**Summary of mean nearest-neighbour distance and band gap in sheets that contain tin**

Using SIESTA 5.4.2 with LDA, we computed the mean nearest-neighbour distance and band gap of 10 sheets that contain tin. The table summarizes the results.

```json
[
  {"crystal": "Sn4Se3S5", "form": "single layer", "mean nearest-neighbour distance (Å)": 2.61, "band gap (eV)": 0.9},
  {"crystal": "Sn3TeSeS4", "form": "single layer", "mean nearest-neighbour distance (Å)": 2.62, "band gap (eV)": 0.9},
  {"crystal": "PtSnS4", "form": "3 layers", "mean nearest-neighbour distance (Å)": 2.41, "band gap (eV)": 0.7},
  {"crystal": "SnSb2Te4", "form": "2 layers", "mean nearest-neighbour distance (Å)": 3.04, "band gap (eV)": 0.3},
  {"crystal": "ZrSnSe4", "form": "2 layers", "mean nearest-neighbour distance (Å)": 2.68, "band gap (eV)": 0.0},
  {"crystal": "HfSnTe2Se2", "form": "single layer", "mean nearest-neighbour distance (Å)": 2.72, "band gap (eV)": 0.0},
  {"crystal": "TaSnSe4", "form": "single layer", "mean nearest-neighbour distance (Å)": 2.60, "band gap (eV)": 0.0},
  {"crystal": "PtSnTe2S2", "form": "single layer", "mean nearest-neighbour distance (Å)": 2.54, "band gap (eV)": 0.0},
  {"crystal": "Ta2SnS6", "form": "single layer", "mean nearest-neighbour distance (Å)": 2.48, "band gap (eV)": 0.0},
  {"crystal": "Sc2Sn2S5", "form": "single layer", "mean nearest-neighbour distance (Å)": 2.64, "band gap (eV)": 0.0}
]
```

Within this set, band gap and mean nearest-neighbour distance appear unrelated. The largest mean nearest-neighbour distance in the table belongs to SnSb2Te4 (3.04 Å), the smallest to PtSnS4 (2.41 Å).